The table below lists 17 crystals of space group Cm with their shear modulus, longitudinal speed of sound and transverse speed of sound. All values were calculated with PET-MAD-S 1.6 in UPET 0.3.1.

```
crystal	shear modulus (GPa)	longitudinal speed of sound (km/s)	transverse speed of sound (km/s)
Ta3NbN5	127	6.1	3.316
Si2Ge2SnC	52	5.7	3.264
ZrTaNb4N6	206	7.6	4.772
Al4InSb2P3	34	5.4	3.034
Nb3VN5	133	7.7	4.410
GeSnTeS	15	2.9	1.687
NbMoSi3C5	82	7.9	4.137
Si5PbC6	146	8.8	5.380
Al5In2AsP6	40	6.2	3.480
Ta5NbN6	169	6.2	3.607
LiAgF2	16	4.0	1.721
Mg2Zn2TeSe3	21	4.2	2.191
Si9Ge5	50	6.5	3.803
Be6Te5S	43	5.0	3.005
TiWCN	128	6.4	3.483
Si7GeSn4	36	5.2	2.955
Sc3AlInN5	140	8.6	5.168
```

The shear modulus is highest for ZrTaNb4N6 (206 GPa) and lowest for GeSnTeS (15 GPa). On the whole, a higher shear modulus tends to come with a higher transverse speed of sound. This does not hold for Ta3NbN5 and Si9Ge5. The shear modulus of Ta3NbN5 is higher (127 GPa against 50 GPa), but its transverse speed of sound of 3.316 km/s is lower than the 3.803 km/s of Si9Ge5.